Mean nearest-neighbour distance and density of crystals of three elements, calculated values

Below are 9 crystals of three elements with their mean nearest-neighbour distance and density. The values were calculated with PET-OMAD-S, using UPET. The mean atomic masses are taken from the formulas and were not calculated.

\begin{tabular}{lrrrr}
\hline
crystal & structure & mean nearest-neighbour distance (Å) & density (g/cm³) & mean atomic mass (u) \\
\hline
Rb3KI4 & Pm-3m & 3.616 & 3.53 & 100.4 \\
HfSi2O6 & C222 & 1.656 & 3.60 & 36.7 \\
NaAgCl2 & R-3m & 2.747 & 3.98 & 50.4 \\
YAl7N8 & P4/mmm & 1.977 & 4.35 & 24.4 \\
Ti4Ge3C & Pm & 2.193 & 5.30 & 52.7 \\
IrMoO5 & Amm2 & 1.881 & 6.75 & 52.6 \\
Zr5HfN6 & P-6m2 & 2.264 & 8.52 & 59.9 \\
Hf3Ti4N7 & R-3m & 2.160 & 9.60 & 58.9 \\
Li2TlAu & F-43m & 2.829 & 9.89 & 103.8 \\
\hline
\end{tabular}

There is a tendency for the mean atomic mass to be higher in crystals whose mean nearest-neighbour distance is larger. Compare NaAgCl2 with Hf3Ti4N7: mean nearest-neighbour distance 2.747 Å against 2.160 Å, mean atomic mass 50.4 u against 58.9 u. The mean nearest-neighbour distance of NaAgCl2 is larger, and still its mean atomic mass is lower. The mean nearest-neighbour distance is largest for Rb3KI4 (3.616 Å) and smallest for HfSi2O6 (1.656 Å).